This table holds 10 sheets that contain bromine. The layer spacing, ionisation energy and band gap shown for each were calculated with PBE+D3(BJ) in VASP.

\begin{tabular}{lrrr}
\hline
crystal & layer spacing (Å) & ionisation energy (eV) & band gap (eV) \\
\hline
Nb3Br8 & 6.4573 & 4.49 & 0.234 \\
GaCuBr4 & 6.1372 & 5.17 & 0.353 \\
AuBr & 6.2392 & 5.30 & 1.681 \\
LiCuBr2 & 5.3196 & 5.46 & 2.163 \\
Sb2S2IBr & 8.3397 & 5.63 & 1.661 \\
NiBr2 & 6.0986 & 5.91 & 0.682 \\
BiSbBr6 & 6.4105 & 6.71 & 2.487 \\
ZnSnBr6 & 6.2893 & 7.07 & 1.934 \\
InBr3 & 6.3787 & 7.21 & 2.701 \\
MgBr2 & 6.2956 & 7.31 & 4.689 \\
\hline
\end{tabular}

A higher ionisation energy tends to come with a larger band gap here, although the pattern is not strict. There are exceptions, such as NiBr2 and AuBr: NiBr2 has the higher ionisation energy (5.91 eV against 5.30 eV), yet its band gap is smaller (0.682 eV against 1.681 eV). No crystal in the table has an ionisation energy above that of MgBr2 (7.31 eV) or below that of Nb3Br8 (4.49 eV).